For 9 germanium vacancies, the table gives maximum gap near the Fermi level and defect formation energy. Everything in it was computed with r2SCAN+rVV10 in the unnamed code.

| crystal | crystal structure | defect | max. gap near the Fermi level (eV) | defect formation energy (eV) |
|---|---|---|---|---|
| ZrHfGe2O8 | I-4 | Ge vacancy (site 1 of 2), cell of 23 atoms | 3.147 | 11.4 |
| GeBi2Te4 | R3m | Ge vacancy, cell of 27 atoms | 0.454 | 1.0 |
| Ge2BiSbTe5 | R3m | Ge vacancy (site 2 of 2), cell of 35 atoms | 0.443 | 0.4 |
| Ge4SnTe4Se | R3m | Ge vacancy (site 4 of 4), cell of 29 atoms | 0.821 | 0.3 |
| Sc2Ge2Te5 | P-3m1 | Ge vacancy, cell of 35 atoms | 0.908 | 0.1 |
| Ge2SiN4 | R3m | Ge vacancy (6-fold site), cell of 27 atoms | 0.644 | 7.1 |
| Si3Ge2 | Imm2 | Ge vacancy (site 4 of 4), cell of 29 atoms | 0.210 | 3.5 |
| Ge2Sn2Se3S | Pm | Ge vacancy (site 2 of 4), cell of 31 atoms | 0.967 | 1.4 |
| Ge3SnSe3S | Pm | Ge vacancy (next to 1 S and 2 Se), cell of 31 atoms | 1.021 | 1.4 |

The maximum gap near the Fermi level ranges from 0.210 eV for the Ge vacancy in Si3Ge2 up to 3.147 eV for the Ge vacancy in ZrHfGe2O8. There's no clear trend linking the defect formation energy to the maximum gap near the Fermi level among these crystals.

The defects are neutral, and their energies refer to atoms exchanged with the pure elements.